## Results for point defects in crystals that contain silicon: change in volume per atom, distance to the site's neighbours and density of states near the Fermi level

I ran r2SCAN calculations in the unnamed code for 12 point defects in crystals that contain silicon, and the table gives their change in volume per atom, distance to the site's neighbours and density of states near the Fermi level.

```
crystal      crystal structure                                             defect  change in volume (%)  mean distance to neighbours (Å)  DOS within 0.4 eV of the Fermi level (states/eV per atom)
SiGe5Sn4                  Imm2                                           12.5% Sb                  0.90                            2.666                                                        0.2
Ti2SiGe                   C2/m                         Sb-doped, cell of 28 atoms                  3.22                            2.949                                                        0.6
MoSi7C8                    R3m                                            4.17% N                 −0.47                            1.912                                                        0.1
Ta2SiGe                   Imm2                         Bi-doped, cell of 32 atoms                  2.47                            2.979                                                        0.4
Ni2SiGe                 P2_1/m                                             25% Co                 −1.15                            2.510                                                        0.3
Si2GeSnC2                 P3m1                         Sb-doped, cell of 54 atoms                  1.04                            2.439                                                        0.1
NiSi                      Pmmn                         Cu-doped, cell of 32 atoms                  0.65                            2.501                                                        0.3
CuRh2Si                Heusler                         Ni-doped, cell of 32 atoms                 −0.04                            2.507                                                        0.4
NiPtSi2                     Pm                                           8.33% Ge                  0.95                            2.712                                                        0.3
Pd2Pt2Si3Ge                 Pm  16.7% Bi, −1.6% biaxial strain in the (001) plane                  9.61                            3.019                                                        0.3
Si4GeC2                    R3m                         Sn-doped, cell of 42 atoms                  1.29                            2.452                                                        0.2
WSiGe                     C2/m                         In-doped, cell of 36 atoms                  1.29                            2.751                                                        0.2
```

The largest distance to the site's neighbours in the table belongs to Pd2Pt2Si3Ge with 16.7% Bi (3.019 Å), the smallest to MoSi7C8 with 4.17% N (1.912 Å). Where the change in volume per atom is larger, the distance to the site's neighbours is mostly larger too. An exception to this is Sb-doped Si2GeSnC2. Its change in volume per atom (1.04 %) is larger than that of Ni2SiGe with 25% Co (−1.15 %), yet its distance to the site's neighbours (2.439 Å) is smaller than the 2.510 Å of Ni2SiGe with 25% Co. I found a further exception in Sn-doped Si4GeC2 and SiGe5Sn4 with 12.5% Sb. The change in volume per atom of Sn-doped Si4GeC2 is larger (1.29 % versus 0.90 % for SiGe5Sn4 with 12.5% Sb), but its distance to the site's neighbours is smaller than that of SiGe5Sn4 with 12.5% Sb (2.452 Å versus 2.666 Å). Averaged over the 3 crystals that contain carbon, the distance to the site's neighbours is 2.268 Å. For the rest it is 2.733 Å.